### Volume per atom, density and minimum direct gap of selected crystals that contain tin

Using VASP at the PBE level, the volume per atom, density and minimum direct gap were obtained for 9 crystals that contain tin. They are listed below.

| crystal | structure | volume per atom (Å³) | density (g/cm³) | minimum direct gap (eV) |
|---|---|---|---|---|
| TaSn2BiO6 | R-3 | 15.265 | 7.9 | 1.97 |
| Sc2SnPbO6 | Pmn2_1 | 12.928 | 6.6 | 2.12 |
| NaLaSn2O6 | I-42m | 13.322 | 6.2 | 1.70 |
| SnIBr | P4/nmm | 36.671 | 4.9 | 1.68 |
| Si3Ge4Sn | P-4m2 | 23.695 | 4.3 | 0.33 |
| MgCd2SnSe4 | Pmm2 | 33.785 | 4.2 | 1.39 |
| Sc2SiSnO7 | Cm | 13.306 | 4.0 | 3.93 |
| Ca2Sn | antifluorite | 36.194 | 3.0 | 0.73 |
| Si5Sn | Cmc2_1 | 24.135 | 3.0 | 0.36 |

On the whole, the minimum direct gap is smaller where the volume per atom is larger. The tendency does not hold for SnIBr and Si3Ge4Sn. Although SnIBr has the larger volume per atom of the two (36.671 Å³, 23.695 Å³), its minimum direct gap of 1.68 eV is larger than the 0.33 eV of Si3Ge4Sn.